Here we look at 6 crystals of space group R-3m that contain oxygen. For each one, the table gives the Fermi velocity, mean nearest-neighbour distance, density of states near the Fermi level and lattice parameter c as calculated with LDA using GPAW.

| crystal | mean Fermi velocity (×10⁵ m/s) | mean nearest-neighbour distance (Å) | DOS within 0.2 eV of the Fermi level (states/eV per atom) | c (Å) |
|---|---|---|---|---|
| Fe2CO | 1.96 | 1.96 | 0.93 | 13.98 |
| Ca2O | 2.34 | 2.40 | 0.60 | 17.52 |
| V2CO | 4.16 | 2.02 | 0.51 | 14.43 |
| NaTiO2 | 3.36 | 2.10 | 0.46 | 16.21 |
| NaMoO2 | 6.38 | 2.14 | 0.26 | 17.49 |
| CoPtO2 | 6.63 | 1.90 | 0.14 | 17.51 |

- The highest Fermi velocity belongs to CoPtO2, at 6.63 ×10⁵ m/s. At the other end sits Fe2CO, whose Fermi velocity of 1.96 ×10⁵ m/s is the lowest in the table.
- As a general pattern, the density of states near the Fermi level tends to be lower where the Fermi velocity is higher. Some crystals may not follow it.
- Not every pair follows it. Compare V2CO and NaTiO2: the Fermi velocity of V2CO is 4.16 ×10⁵ m/s, that of NaTiO2 is 3.36 ×10⁵ m/s, but for the density of states near the Fermi level we find 0.51 states/eV per atom for V2CO and 0.46 states/eV per atom for NaTiO2, so the density of states near the Fermi level of V2CO is higher.